Table: band gap, ionisation energy and electron affinity for films that contain aluminium

The table lists 15 films that contain aluminium. For each, the band gap, ionisation energy and electron affinity come from HSE03 calculations run in VASP. The structures used here were relaxed beforehand with PBE.

```
crystal	crystal structure	film	band gap (eV)	ionisation energy (eV)	electron affinity (eV)
AlAgSeS(010)	Cc	8.3 Å	2.54	6.29	3.75
AlAs(10-10)	wurtzite	3.5 Å	3.00	6.00	3.01
AlN(11-20)	wurtzite	4.7 Å	2.95	5.99	3.04
Al5As3P2(11-20)	R3m	8.0 Å	1.75	5.86	4.12
Al2AsP(11-20)	R3m	9.9 Å	1.38	5.84	4.47
Al5As2P3(11-20)	R3m	5.9 Å	0.81	5.80	5.00
Al5As4P(11-20)	R3m	6.0 Å	0.77	5.74	4.97
Al2In3As4P(010)	Cm	4.2 Å	2.28	5.70	3.42
AlInSbAs(11-20)	R3m	4.4 Å	1.97	5.48	3.51
Al2In2SbP3(11-20)	–	8 Å, Sb at the surface	1.80	5.46	3.65
AlBN2(11-20)	R3m	4.3 Å	1.92	5.44	3.51
AlBSbAs(11-20)	R3m	7.8 Å	1.09	5.31	4.22
AlIn2Sb2As(11-20)	P3m1	9.0 Å	1.28	5.14	3.86
Sc2Al3GaN6(100)	C2/m	13.6 Å	1.53	4.25	2.72
GaAlN2(10-10)	R-3m	5.1 Å	0.25	4.15	3.90
```

In most cases, the crystal with the larger band gap has the smaller electron affinity. Compare AlAgSeS(010) with Sc2Al3GaN6(100): band gap 2.54 eV against 1.53 eV, electron affinity 3.75 eV against 2.72 eV. The band gap of AlAgSeS(010) is larger, and still its electron affinity is larger. Al2AsP(11-20) and GaAlN2(10-10) do not fit the tendency either. With 1.38 eV, the band gap of Al2AsP(11-20) is larger than the 0.25 eV of GaAlN2(10-10), but the electron affinity of Al2AsP(11-20) is larger, at 4.47 eV against 3.90 eV.